**Calculated values of maximum shift of a host atom, outward shift of the neighbours and gap between filled and empty levels across point defects in crystals that contain oxygen**

The table below lists the calculated maximum shift of a host atom, outward shift of the neighbours and gap between filled and empty levels of 12 point defects in crystals that contain oxygen. All values were obtained with PBE in Quantum ESPRESSO.

\begin{tabular}{lrrrrr}
\hline
crystal & crystal structure & defect & max. shift of a host atom (Å) & mean outward shift of neighbours (Å) & gap between filled and empty levels (eV) \\
\hline
La5YO9 & P3m1 & La vacancy (site 5 of 5), cell of 44 atoms & 0.70 & 0.4 & 0.00 \\
Li2TaNbO6 & R3 & Ta vacancy, cell of 39 atoms & 0.68 & 0.3 & 0.00 \\
HfO2 & I4\_1/amd & Hf vacancy, cell of 29 atoms & 0.28 & 0.2 & 0.38 \\
AlIn3O6 & R3 & In vacancy (site 3 of 3), cell of 39 atoms & 0.21 & 0.2 & 0.00 \\
GaInO3 & R-3 & In vacancy, cell of 39 atoms & 0.20 & 0.1 & 0.00 \\
MnAs2O6 & P-31m & As vacancy, cell of 26 atoms & 0.50 & 0.1 & 0.00 \\
ZrO2 & I4\_1/amd & O vacancy, cell of 29 atoms & 0.06 & 0.0 & 0.81 \\
MgCu2O4 & I4\_1/a & Cu-on-Mg antisite, cell of 28 atoms & 0.13 & 0.0 & 0.14 \\
GeSn3O8 & Immm & O vacancy (site 2 of 3), cell of 23 atoms & 0.58 & 0.0 & 0.89 \\
NaLiNb2O6 & R3 & Li-on-Na antisite, cell of 40 atoms & 0.12 & -0.1 & 3.31 \\
Al2O3 & R3m & O vacancy (site 2 of 3), cell of 34 atoms & 0.69 & -0.1 & 3.07 \\
Hf2SiGeO8 & I-4 & O vacancy (next to 1 Ge), cell of 23 atoms & 0.34 & -0.3 & 3.13 \\
\hline
\end{tabular}

Crystals with a larger gap between filled and empty levels tend to have a smaller outward shift of the neighbours. The trend does not hold for the Hf vacancy in HfO2 and the In vacancy in GaInO3. Although the gap between filled and empty levels of the Hf vacancy in HfO2, 0.38 eV, is larger than that of the In vacancy in GaInO3, 0.00 eV, its outward shift of the neighbours is larger, at 0.2 Å against 0.1 Å.